The 10 films with (001) faces in the following table are characterised by their net spin moment per atom, density of states near the Fermi level and surface energy, each value being the result of a calculation with PBE in SIESTA.

```json
[
  {"crystal": "CoCu2(001)", "crystal structure": "I4/mmm", "film": "16.5 Å", "net moment per atom (μB)": 0.556, "DOS within 0.2 eV of the Fermi level (states/eV per atom)": 0.8, "surface energy (J/m²)": 1.82},
  {"crystal": "Ni(001)", "crystal structure": "fcc", "film": "19.3 Å", "net moment per atom (μB)": 0.665, "DOS within 0.2 eV of the Fermi level (states/eV per atom)": 1.7, "surface energy (J/m²)": 2.52},
  {"crystal": "VMnO4(001)", "crystal structure": "P2_1/c", "film": "9.8 Å", "net moment per atom (μB)": 0.666, "DOS within 0.2 eV of the Fermi level (states/eV per atom)": 0.3, "surface energy (J/m²)": 0.89},
  {"crystal": "FeB(001)", "crystal structure": "Cmcm", "film": "7.4 Å", "net moment per atom (μB)": 0.766, "DOS within 0.2 eV of the Fermi level (states/eV per atom)": 0.8, "surface energy (J/m²)": 3.16},
  {"crystal": "Co2Cu(001)", "crystal structure": "P2/m", "film": "12.3 Å", "net moment per atom (μB)": 1.144, "DOS within 0.2 eV of the Fermi level (states/eV per atom)": 1.1, "surface energy (J/m²)": 1.98},
  {"crystal": "FeNi2(001)", "crystal structure": "I4/mmm", "film": "21.2 Å", "net moment per atom (μB)": 1.330, "DOS within 0.2 eV of the Fermi level (states/eV per atom)": 0.9, "surface energy (J/m²)": 2.37},
  {"crystal": "FeNi(001)", "crystal structure": "P2/m", "film": "6.2 Å", "net moment per atom (μB)": 1.740, "DOS within 0.2 eV of the Fermi level (states/eV per atom)": 0.9, "surface energy (J/m²)": 2.25},
  {"crystal": "CrTe(001)", "crystal structure": "rock salt", "film": "8.6 Å", "net moment per atom (μB)": 2.000, "DOS within 0.2 eV of the Fermi level (states/eV per atom)": 0.3, "surface energy (J/m²)": 0.37},
  {"crystal": "Fe2Co3(001)", "crystal structure": "I4/mmm", "film": "21.2 Å", "net moment per atom (μB)": 2.144, "DOS within 0.2 eV of the Fermi level (states/eV per atom)": 0.7, "surface energy (J/m²)": 2.77},
  {"crystal": "Fe(001)", "crystal structure": "bcc", "film": "9.9 Å", "net moment per atom (μB)": 2.638, "DOS within 0.2 eV of the Fermi level (states/eV per atom)": 1.0, "surface energy (J/m²)": 2.63}
]
```

The largest net spin moment per atom in the table belongs to Fe(001) and the smallest to CoCu2(001), the two values being 2.638 μB and 0.556 μB. No clear connection between the surface energy and the net spin moment per atom can be made out in this table. Averaged over the 5 crystals that contain iron, the net spin moment per atom comes to 1.724 μB, compared with 1.006 μB for the remainder.